## Computed change in volume per atom, density of states near the Fermi level and distance to the site's neighbours of point defects in crystals that contain oxygen

We calculate the change in volume per atom, density of states near the Fermi level and distance to the site's neighbours of 9 point defects in crystals that contain oxygen with HSE06, using the unnamed plane-wave code, and collect the results below.

| crystal | crystal structure | defect | change in volume (%) | DOS within 0.4 eV of the Fermi level (states/eV per atom) | mean distance to neighbours (Å) |
|---|---|---|---|---|---|
| IrO2 | rutile | 6.25% Se | 0.319 | 0.4 | 1.9747 |
| NbO | Pm-3m | 16.7% W | −1.272 | 0.3 | 2.0574 |
| SrCu2O3 | Cmmm | 8.33% F | 1.355 | 0.2 | 2.1157 |
| Nb4O5 | P4_2/nmc | 2.5% N | −0.144 | 0.2 | 2.1240 |
| Ba2NaTa3O9 | P-3m1 | N-doped, cell of 30 atoms | 0.301 | 0.2 | 1.9414 |
| CdO | rock salt | 3.7% As | 2.691 | 0.1 | 2.5623 |
| CoPtO2 | R-3m | 14.3% Ag | 1.072 | 0.0 | 2.0895 |
| La2BiO2 | I4/mmm | Mo-doped, cell of 25 atoms | 3.317 | 0.0 | 3.8444 |
| V2O3 | R-3c | Sn-doped, cell of 40 atoms | 1.568 | 0.0 | 2.0593 |

The change in volume per atom ranges from −1.272 % for NbO with 16.7% W up to 3.317 % for Mo-doped La2BiO2. A larger change in volume per atom usually goes with a lower density of states near the Fermi level in this set. One exception is IrO2 with 6.25% Se compared with Nb4O5 with 2.5% N. Its change in volume per atom is larger (0.319 % against −0.144 %), while its density of states near the Fermi level is higher (0.4 states/eV per atom against 0.2 states/eV per atom).